For 11 crystals that contain arsenic I calculated volume per atom and density of states near the Fermi level with r2SCAN. The runs were done in VASP, and the results are in the table. The mean atomic mass is not a calculated result. It follows directly from the formula.

\begin{tabular}{lrrr}
\hline
crystal & volume per atom (Å³) & mean atomic mass (u) & DOS within 0.2 eV of the Fermi level (states/eV per atom) \\
\hline
B2AsN (R3m) & 9.8 & 28 & 0.04 \\
ZrHf3AsC3 (Pmmm) & 14.4 & 92 & 0.21 \\
CaCo2As2 (I4/mmm) & 16.2 & 62 & 0.43 \\
TaWMo2As4 (Pmm2) & 16.5 & 107 & 0.48 \\
Ta2AsP (Imm2) & 16.6 & 117 & 0.12 \\
Al4AsP3 (R-3m) & 16.6 & 34 & 0.24 \\
Al3In2As3N2 (R3m) & 19.5 & 56 & 0.08 \\
CaBAs (C2/m) & 21.5 & 42 & 0.71 \\
In5As3N2 (R3m) & 22.9 & 83 & 0.12 \\
Ga2BSb2As (Imm2) & 23.1 & 78 & 0.05 \\
CsAsTe2 (P4/mbm) & 39.2 & 116 & 0.65 \\
\hline
\end{tabular}

The density of states near the Fermi level of CaBAs is the highest in the set (0.71 states/eV per atom), and that of B2AsN is the lowest (0.04 states/eV per atom). Mean atomic mass and density of states near the Fermi level show no clear relation in this table.

Ta2AsP and CsAsTe2 have nearly the same mean atomic mass (117 u and 116 u) but clearly different density of states near the Fermi level (0.12 states/eV per atom and 0.65 states/eV per atom). Mean density of states near the Fermi level: 0.08 states/eV per atom for the 3 crystals that contain nitrogen, 0.36 states/eV per atom for the remaining ones.